# Computed values for sheets that contain bismuth: ionisation energy, electron affinity and band gap

This table gives 15 sheets that contain bismuth and their ionisation energy, electron affinity and band gap. All values come from LDA calculations run in PySCF. Structure relaxation was done earlier, with PBE+D3(BJ).

| crystal | form | ionisation energy (eV) | electron affinity (eV) | band gap (eV) |
|---|---|---|---|---|
| BiI3 | single layer | 6.757 | 4.32 | 2.43 |
| Bi2S3 | 2 layers | 5.912 | 4.75 | 1.16 |
| BiSbSe3 | single layer | 5.769 | 5.12 | 0.65 |
| Bi4Te3S3 | single layer | 5.755 | 5.32 | 0.43 |
| BiSbTeSe2 | turned 180°, Se over Te | 5.471 | 4.92 | 0.56 |
| Bi4Te4SeS | 2 layers | 5.377 | 4.84 | 0.53 |
| BiSbTe3 | single layer | 5.326 | 4.55 | 0.78 |
| Bi2Te2Se | parallel, Te over Se | 5.297 | 4.80 | 0.49 |
| Bi2Te3 | 2 layers | 5.235 | 4.70 | 0.54 |
| BiSbTe2Se | parallel, Te over Sb | 5.194 | 4.69 | 0.51 |
| Bi2Sb2Te5Se | 3 layers | 5.099 | 4.80 | 0.30 |
| Bi3SbTe6 | 3 layers | 5.094 | 4.72 | 0.38 |
| BiSb3Te4Se2 | 2 layers | 5.076 | 4.67 | 0.41 |
| Bi4AsTe4Cl | single layer | 5.055 | 4.84 | 0.21 |
| BiSb3Te6 | 2 layers | 5.037 | 4.62 | 0.42 |

The table shows a tendency. The larger the band gap, the higher the ionisation energy, in most cases. Bi2Te3 and Bi4Te3S3 are an exception. Bi2Te3 has the larger band gap (0.54 eV against 0.43 eV). Yet its ionisation energy is lower, at 5.235 eV against 5.755 eV. The band gap of BiI3 is 2.43 eV. This is the largest value in the table. The band gap of Bi4AsTe4Cl is the smallest, at 0.21 eV. Averaged over the 12 crystals that contain tellurium, the band gap is 0.46 eV. Averaged over the others, it is 1.41 eV.